# Surface energy and density of states near the Fermi level across films with (111) faces

The numbers in this table are calculated, not measured: surface energy and density of states near the Fermi level for 10 films with (111) faces, from r2SCAN runs in the unnamed code.

<table>
<tr><th>crystal</th><th>crystal structure</th><th>film</th><th>surface energy (J/m²)</th><th>DOS within 0.2 eV of the Fermi level (states/eV per atom)</th></tr>
<tr><td>AcH2(111)</td><td>fluorite</td><td>16.9 Å</td><td>0.6</td><td>0.23</td></tr>
<tr><td>LaPd3(111)</td><td>Cu3Au type</td><td>4.9 Å</td><td>1.1</td><td>0.31</td></tr>
<tr><td>LiAl3(111)</td><td>Cu3Au type</td><td>20.9 Å</td><td>0.9</td><td>0.37</td></tr>
<tr><td>CoSi2(111)</td><td>fluorite</td><td>12.3 Å</td><td>1.7</td><td>0.49</td></tr>
<tr><td>TiH2(111)</td><td>fluorite</td><td>10.2 Å</td><td>1.4</td><td>0.63</td></tr>
<tr><td>Co(111)</td><td>fcc</td><td>16.2 Å</td><td>2.4</td><td>0.67</td></tr>
<tr><td>VIr3(111)</td><td>Cu3Au type</td><td>6.6 Å</td><td>2.8</td><td>0.93</td></tr>
<tr><td>NbCd3(111)</td><td>Cu3Au type</td><td>12.2 Å</td><td>1.5</td><td>1.00</td></tr>
<tr><td>TaCo3(111)</td><td>Cu3Au type</td><td>8.3 Å</td><td>3.1</td><td>1.26</td></tr>
<tr><td>V(111)</td><td>bcc</td><td>12.0 Å</td><td>3.0</td><td>1.60</td></tr>
</table>

Roughly speaking, surface energy follows density of states near the Fermi level: a higher density of states near the Fermi level mostly goes with a higher surface energy. NbCd3(111) and Co(111) don't fit this. The density of states near the Fermi level of NbCd3(111) is higher (1.00 states/eV per atom vs. 0.67 states/eV per atom), but its surface energy of 1.5 J/m² is lower than the 2.4 J/m² of Co(111).